Here we list density, Young's modulus and elastic constant C44 for 6 crystals that contain manganese. The calculations used PET-OMat-S and were run in UPET 0.3.1.

```
crystal     structure  density (g/cm³)  Young's modulus (GPa)  C44 (GPa)
MnWF6             R-3            4.394                     31      20.86
MgMn3C          Pm-3m            5.671                    171      59.42
MnTe        rock salt            6.339                     59      15.80
MnCo2     cubic Laves            7.781                    139      73.82
Mn2CrSn       Heusler            8.350                     99      58.14
V3Mn3Pb2        P-6m2           10.056                    127      57.66
```

The highest Young's modulus belongs to MgMn3C (171 GPa). The lowest Young's modulus belongs to MnWF6 (31 GPa). In most cases, the Young's modulus is higher where the elastic constant C44 is higher. This is a tendency, not a rule. One exception is MnWF6. It has a higher elastic constant C44 than MnTe (20.86 GPa against 15.80 GPa), but its Young's modulus is lower (31 GPa against 59 GPa).